Density of states near the Fermi level and change in volume per atom of point defects in crystals that contain indium

We calculated density of states near the Fermi level and change in volume per atom for 10 point defects in crystals that contain indium with PBE. Quantum ESPRESSO was used for all runs. The results are listed below.

```
crystal      crystal structure                      defect  DOS within 0.4 eV of the Fermi level (states/eV per atom)  change in volume (%)
InBSb2                   P-4m2                      25% Zn                                                      0.235                -3.796
SrIn2                 P6_3/mmc  Ca-doped, cell of 24 atoms                                                      0.195                -1.096
InAu                    P4/mmm  Pd-doped, cell of 32 atoms                                                      0.327                -0.774
TaInSe2                  P-6m2                    11.1% Ga                                                      0.451                -0.514
Ti12AlIn3N4              Im-3m                       25% C                                                      0.953                 0.810
InCuSeS                   P3m1  Zr-doped, cell of 36 atoms                                                      0.277                 0.839
In4CuAg                   I422  Mg-doped, cell of 24 atoms                                                      0.384                 0.941
InCuAgPt                  Pmmm                      25% Au                                                      0.362                 1.579
Sr2InPd2                  C2/c                      25% Ag                                                      0.528                 2.931
In2AsN                    P3m1                    12.5% Si                                                      0.149                 3.234
```

We find no clear trend of the density of states near the Fermi level with the change in volume per atom in this set. The highest density of states near the Fermi level is found for Ti12AlIn3N4 with 25% C, with 0.953 states/eV per atom. The lowest is found for In2AsN with 12.5% Si, with 0.149 states/eV per atom.